Scope: 9 crystals that contain tellurium. Quantities: density and mean nearest-neighbour distance. Method: PBE+D3(BJ), run in GPAW. The mean atomic mass is not a calculated result. It follows from the chemical formula.

| crystal | density (g/cm³) | mean atomic mass (u) | mean nearest-neighbour distance (Å) |
|---|---|---|---|
| TaTeSe (P3m1) | 9.25 | 129.2 | 2.6749 |
| AuTeI (P2_1/c) | 7.86 | 150.5 | 2.6861 |
| HfTe5 (Cmcm) | 7.13 | 136.1 | 2.8887 |
| Nb4SiTe4 (Pbam) | 6.91 | 101.1 | 2.6734 |
| VSnTe4 (P-3m1) | 6.86 | 113.3 | 2.8294 |
| NbMo3Te3Se2S3 (Pm) | 6.81 | 84.8 | 2.5110 |
| Hf2TeS3 (P3m1) | 6.81 | 96.8 | 2.5955 |
| HgCdTe2 (Pmn2_1) | 6.80 | 142.1 | 2.8180 |
| AlIn3TeSe3 (P3m1) | 5.26 | 92.0 | 2.6403 |

The extremes of mean nearest-neighbour distance are 2.8887 Å for HfTe5 and 2.5110 Å for NbMo3Te3Se2S3. Crystals with a larger mean nearest-neighbour distance mostly have a higher mean atomic mass as well. One exception is HfTe5 against AuTeI: HfTe5 has the larger mean nearest-neighbour distance (2.8887 Å against 2.6861 Å), yet its mean atomic mass is lower (136.1 u against 150.5 u). TaTeSe and Nb4SiTe4 have nearly the same mean nearest-neighbour distance (2.6749 Å and 2.6734 Å) but clearly different mean atomic masses (129.2 u and 101.1 u).